# A table of films that contain carbon and their surface energy and minimum direct gap

Here we look at 12 films that contain carbon. For each one, the table gives the surface energy and minimum direct gap, calculated with PBE using Quantum ESPRESSO.

```
crystal           crystal structure    film  surface energy (J/m²)  minimum direct gap (eV)
Si2GeC5(010)                     Cm   6.0 Å                  2.013                     0.59
Al4C3(11-20)                   R-3m   5.0 Å                  1.922                     0.43
TiSiC2(10-10)                P6_3mc  11.2 Å                  1.893                     0.56
HfSiC2(11-20)                   R3m   6.6 Å                  1.469                     0.85
HfTiSi2C4(11-20)               P3m1   8.1 Å                  1.456                     1.04
Sc2SeC(11-20)                   R3m   5.7 Å                  0.758                     0.73
GePb3C2(11-20)                 P3m1   4.0 Å                  0.478                     0.62
KCaCO3F(11-20)                P-6m2   5.2 Å                  0.407                     3.86
PbCO3(010)                     Pnma   5.2 Å                  0.302                     3.80
Cs2PdC2(11-20)                P-3m1   8.6 Å                  0.267                     1.35
Li2CO3(001)                    C2/c   8.7 Å                  0.170                     5.08
BaCSNCl(010)                 P2_1/m   4.6 Å                  0.147                     4.22
```

The minimum direct gap runs from 0.43 eV for Al4C3(11-20) up to 5.08 eV for Li2CO3(001). The minimum direct gap and the surface energy tend to move in opposite directions: where the minimum direct gap is larger, the surface energy is mostly lower.

The trend is not followed by HfSiC2(11-20) and GePb3C2(11-20). The minimum direct gap of HfSiC2(11-20) is larger (0.85 eV, against 0.62 eV for GePb3C2(11-20)), while the surface energy of HfSiC2(11-20), at 1.469 J/m², is higher than the 0.478 J/m² of GePb3C2(11-20). On average, the minimum direct gap is 4.25 eV for the 3 crystals that contain oxygen and 1.15 eV for the remaining ones.